### Calculated maximum gap near the Fermi level and change in volume per atom for point defects in crystals that contain selenium

The following table gives the maximum gap near the Fermi level and change in volume per atom for 6 point defects in crystals that contain selenium. The values are results of optPBE-vdW calculations run in VASP 6.6.1.

| crystal | crystal structure | defect | max. gap near the Fermi level (eV) | change in volume (%) |
|---|---|---|---|---|
| WMo2Te4Se2 | P-6m2 | V-doped, cell of 36 atoms | 0.413 | -0.36 |
| ZrSe2 | CdI2 type | Mg-doped, cell of 27 atoms | 0.511 | -1.59 |
| Mg2GaCuSe4 | I-42m | As-doped, cell of 40 atoms | 0.769 | 0.28 |
| Cu2ZnSnSe4 | I-42m | Ga-doped, cell of 40 atoms | 0.298 | 1.88 |
| Mo4Se7S | R3m | I-doped, cell of 24 atoms | 0.663 | 2.29 |
| SnSe2 | CdI2 type | Si-doped, cell of 27 atoms | 0.444 | -2.00 |

For the crystals considered here, the change in volume per atom and the maximum gap near the Fermi level vary largely independently of each other.